This memo covers 6 point defects in crystals that contain sulfur. Their distance to the site's neighbours and change in volume per atom come from SevenNet-l3i5+D3(BJ) calculations run in SevenNet 0.13.0 and are given in the table that follows.

```
crystal     crystal structure                      defect  mean distance to neighbours (Å)  change in volume (%)
WMo3Se5S3                P3m1                      20% As                            2.558                 -1.00
InS                  P6_3/mmc  Sn-doped, cell of 32 atoms                            2.639                  0.05
Ga8Se5S3                   Cm  Br-doped, cell of 32 atoms                            2.653                  1.35
GaIn3Se2S2               P3m1  Br-doped, cell of 32 atoms                            2.825                  1.41
W2Mo2Se3S5               P3m1  Sb-doped, cell of 36 atoms                            2.695                  1.79
Sb2Te2S                   R3m  Br-doped, cell of 35 atoms                            3.073                  2.42
```

Of the crystals listed, Br-doped Sb2Te2S has the largest distance to the site's neighbours (3.073 Å) and WMo3Se5S3 with 20% As has the smallest distance to the site's neighbours (2.558 Å). The table shows a positive tendency between change in volume per atom and distance to the site's neighbours. A larger change in volume per atom mostly comes with a larger distance to the site's neighbours. When Sb-doped W2Mo2Se3S5 and Br-doped GaIn3Se2S2 are compared, the tendency is reversed: Sb-doped W2Mo2Se3S5 has the larger change in volume per atom, 1.79 % against 1.41 %, yet its distance to the site's neighbours is smaller, 2.695 Å against 2.825 Å.